Calculated band gap and effective hole mass for crystals of space group P4/mmm

For 8 crystals of space group P4/mmm we calculated band gap and effective hole mass with GLLB-SC, using GPAW, and collected the results in the table. Before these calculations, the structures were relaxed with r2SCAN. The mean atomic mass needs no calculation, since the formula already fixes it.

```
crystal     mean atomic mass (u)  band gap (eV)  hole mass (mₑ)
TiPbSO2                    63.83           0.63           0.168
HfSnSO2                    72.25           1.44           0.157
CsPbIBr2                  125.36           2.58           0.189
HfSnO4                     60.20           2.80           1.018
HfTiPb2O6                  73.68           3.23           0.585
SrCaTe2                    95.72           3.35           0.409
SrCaS2                     47.95           4.85           0.636
Sr3Hf2SnO9                 58.84           5.53           1.948
```

Of all entries, Sr3Hf2SnO9 has the largest band gap (5.53 eV) and TiPbSO2 the smallest band gap (0.63 eV). The effective hole mass and the band gap tend to rise together: a larger effective hole mass usually comes with a larger band gap.

The tendency does not hold for HfSnO4 and SrCaTe2. The effective hole mass of HfSnO4 is larger, at 1.018 mₑ against 0.409 mₑ, but its band gap is smaller: 2.80 eV against 3.35 eV. A mean band gap of 4.58 eV holds for the 3 crystals that contain strontium, compared with 2.14 eV for the others.